Calculations with r2SCANh in VASP 6.6.1 gave the band gaps of 16 crystals that contain strontium. These values are collected in the table. Before these calculations, the structures had been relaxed with PBE. Mean atomic mass depends only on the formula. It is not a result of the calculations.

```
crystal	structure	mean atomic mass (u)	band gap (eV)
SrMnO3	P6_3/mmc	38.11	2.09
SrSc2SnO6	R32	39.22	2.48
Sr2ZrTiO6	I4/m	41.03	3.88
BaSrMn2O6	P6_3/mmc	43.08	2.00
SrSnO3	I4/mcm	50.87	2.92
SrNbCrPbO6	F-43m	53.57	2.85
Sr2ZrHfO6	P4/m	54.09	4.81
Sr4N2O	I4/mmm	56.36	0.81
Sr2HfPbO6	P4/m	65.69	2.37
Sr4As2O	I4/mmm	73.76	2.05
Rb2SrCaBr6	P2_1/c	77.81	5.81
Sr4Sb2O	I4/mmm	87.14	1.82
Rb2BaSrBr6	P2_1/c	87.53	5.67
Rb2SrPbBr6	P2_1/c	94.52	3.57
Cs5Sr2As3	I4/mmm	106.46	0.81
Sr4Bi2O	I4/mmm	112.06	1.73
```

Going down a group changes one element in Sr4As2O 2.05 eV, Sr4Sb2O 1.82 eV, Sr4Bi2O 1.73 eV. The band gap decreases at each step. No clear trend links the band gap to the mean atomic mass in these crystals. Sr4Sb2O and Rb2BaSrBr6 have nearly the same mean atomic mass, 87.14 u and 87.53 u. Their band gap differs clearly, 1.82 eV against 5.67 eV.